## Crystals that contain hafnium and their calculated mean nearest-neighbour distance, effective hole mass and band gap

For 7 crystals that contain hafnium, the table gives the mean nearest-neighbour distance, effective hole mass and band gap as obtained from PBE calculations carried out with VASP. The mean atomic mass is simply obtained from the formula, whereas the other values come from the calculations.

| crystal | mean nearest-neighbour distance (Å) | mean atomic mass (u) | hole mass (mₑ) | band gap (eV) |
|---|---|---|---|---|
| HfNiSn (half-Heusler) | 2.6494 | 119 | 0.6 | 0.37 |
| Hf5GeN8 (I-4) | 1.9789 | 77 | 1.6 | 1.78 |
| ZrHf3S8 (Pmm2) | 2.5314 | 74 | 0.4 | 0.75 |
| HfSnS4 (I2_12_12_1) | 2.5063 | 71 | 1.3 | 0.52 |
| Hf3TiO8 (Pmm2) | 1.9971 | 59 | 1.7 | 2.61 |
| BaSrHfTiO6 (Pmmm) | 2.1815 | 55 | 1.2 | 2.30 |
| HfSi3O8 (Cmmm) | 1.8250 | 33 | 1.7 | 3.35 |

- As a rule, though not always, a crystal with a larger band gap has a smaller mean nearest-neighbour distance.
- An exception is found in ZrHf3S8 and HfSnS4, where the crystal with the larger band gap, ZrHf3S8 (0.75 eV against 0.52 eV), has the larger mean nearest-neighbour distance, 2.5314 Å against 2.5063 Å.
- Among the entries, 3 crystals contain oxygen. Their band gap averages 2.75 eV, while the others average 0.85 eV.

Band gaps calculated with PBE are usually smaller than measured ones.